**Band gap, effective hole mass and volume per atom of crystals of space group I-4m2 that contain nitrogen**

Each row of the table is one of 8 crystals of space group I-4m2 that contain nitrogen, and the columns give the band gap, effective hole mass and volume per atom. These numbers were not measured but calculated, with PBEsol in Quantum ESPRESSO 7.5.

```
crystal	band gap (eV)	hole mass (mₑ)	volume per atom (Å³)
ScAlIn2N4	0.9	0.80	11.24
Sc2AlN3	2.0	4.24	12.89
AlB2PN2	0.8	0.37	9.31
Al2GaP2N	0.3	0.26	16.30
GaB2PN2	0.8	0.33	9.55
AlIn2N3	0.5	0.18	13.58
ScGa2N3	1.9	0.97	12.30
HfBN2Cl	2.9	0.97	13.35
```

As a rule, crystals with a larger band gap also have a larger effective hole mass, though the rule does not hold in every case. One exception is given by AlIn2N3 and Al2GaP2N, with values of band gap of 0.5 eV and 0.3 eV and values of effective hole mass of 0.18 mₑ and 0.26 mₑ. Here the crystal with the larger band gap, AlIn2N3, has the smaller effective hole mass. We can split the table into two groups. The 3 crystals that contain phosphorus have an average band gap of 0.6 eV, and the other crystals average 1.6 eV. The crystal with the largest band gap is HfBN2Cl (2.9 eV), and the one with the smallest band gap is Al2GaP2N (0.3 eV).